This table gives the maximum atomic spin moments of 7 crystals of space group Amm2. The figures were calculated, using SCAN within VASP. The geometries used here come from an earlier relaxation with PBE. The column of mean atomic masses needs no calculation, since it comes straight from the formula.

```
crystal	max. spin moment of an atom (μB)	mean atomic mass (u)
MgCd2CuO4	0.68	47.1
Al5CoNi3Ru	1.22	47.1
Al5CoNi2PtRu	1.31	60.7
Co3Ni5B4	1.40	42.8
MnCu7Sb4	3.62	82.2
MnCu7Bi4	3.85	111.3
LaLu2FeO6	4.03	64.1
```

The maximum atomic spin moment ranges from 0.68 μB for MgCd2CuO4 up to 4.03 μB for LaLu2FeO6. There is a tendency, rather than a strict rule, for a higher mean atomic mass to accompany a larger maximum atomic spin moment. Compare MgCd2CuO4 with Co3Ni5B4. The mean atomic mass is 47.1 u for MgCd2CuO4 and 42.8 u for Co3Ni5B4, so MgCd2CuO4 has the higher mean atomic mass, but its maximum atomic spin moment is smaller: 0.68 μB against 1.40 μB. The mean maximum atomic spin moment is 1.31 μB among the 3 crystals that contain nickel and 3.04 μB among those that do not.